# Computed formation energy, density and density of states near the Fermi level for a set of crystals that contain germanium

For 13 crystals that contain germanium, the formation energy, density and density of states near the Fermi level were computed with PBEsol using ABINIT 10.8.3, and the results are collected in the following table.

\begin{tabular}{lrrrr}
\hline
crystal & structure & formation energy (eV/atom) & density (g/cm³) & DOS within 0.2 eV of the Fermi level (states/eV per atom) \\
\hline
LiGaGe & half-Heusler & -0.291 & 4.7 & 0.032 \\
Ge2Pb3C & P3m1 & 0.822 & 7.9 & 0.250 \\
Si2GeSn & P3m1 & 0.125 & 4.3 & 0.121 \\
Zn2Ge & antifluorite & 0.095 & 6.4 & 0.209 \\
ScCuGe & P-62m & -0.719 & 6.4 & 0.173 \\
Ti2InGe & P6\_3/mmc & -0.264 & 6.2 & 0.625 \\
ScNiGe & P-62m & -0.836 & 6.5 & 0.584 \\
SiGe2Sn3 & P3m1 & 0.070 & 5.2 & 0.026 \\
Cu2GeO3 & Imm2 & -0.863 & 5.9 & 0.137 \\
Ni5GeAs & P4/mmm & -0.294 & 8.9 & 0.603 \\
ZrMoSi3Ge & Amm2 & -0.419 & 6.3 & 0.381 \\
Cu2GeS3 & Imm2 & -0.372 & 4.6 & 0.098 \\
LiAlGe & half-Heusler & -0.305 & 3.3 & 0.030 \\
\hline
\end{tabular}

The densities of states near the Fermi level range from 0.026 states/eV per atom for SiGe2Sn3 to 0.625 states/eV per atom for Ti2InGe. The densities roughly follow the densities of states near the Fermi level, with the higher densities found mostly among the crystals of higher density of states near the Fermi level. This does not hold for Ti2InGe compared with Ge2Pb3C. With a higher density of states near the Fermi level, 0.625 states/eV per atom versus 0.250 states/eV per atom, Ti2InGe nonetheless has a lower density, 6.2 g/cm³ versus 7.9 g/cm³.